For 9 films with (110) faces, work function and density of states near the Fermi level were computed with vdW-DF-cx, using VASP, and are collected below. No relaxation was part of these runs. The structures had already been relaxed with r2SCAN.

| crystal | crystal structure | film | work function (eV) | DOS within 0.2 eV of the Fermi level (states/eV per atom) |
|---|---|---|---|---|
| PtRu(110) | P4/mmm | 9.5 Å | 5.4 | 1.44 |
| NiRu(110) | P4/mmm | 9.0 Å | 5.0 | 1.55 |
| AlRu2W(110) | Heusler | 6.4 Å | 4.9 | 0.60 |
| AlPt(110) | CsCl type | 8.6 Å | 4.9 | 0.39 |
| ZnRu2Ge(110) | P4/mmm | 6.3 Å | 4.9 | 1.23 |
| InAs(110) | rock salt | 12.0 Å | 4.8 | 0.56 |
| Hf2TiC3(110) | I4/mmm | 11.3 Å | 4.3 | 0.15 |
| HfAl(110) | Cmcm | 12.3 Å | 3.4 | 0.93 |
| ZrTi2CN2(110) | I4mm | 8.7 Å | 3.0 | 0.28 |

Set side by side, density of states near the Fermi level and work function mostly move in the same direction, a higher density of states near the Fermi level going with a larger work function. An exception is HfAl(110) against AlPt(110). Its density of states near the Fermi level is higher (0.93 states/eV per atom against 0.39 states/eV per atom), yet its work function is smaller (3.4 eV against 4.9 eV). Those that contain ruthenium, 4 in number, average a work function of 5.1 eV. For the other crystals the mean is 4.1 eV. Range of work function: from 3.0 eV for ZrTi2CN2(110) up to 5.4 eV for PtRu(110).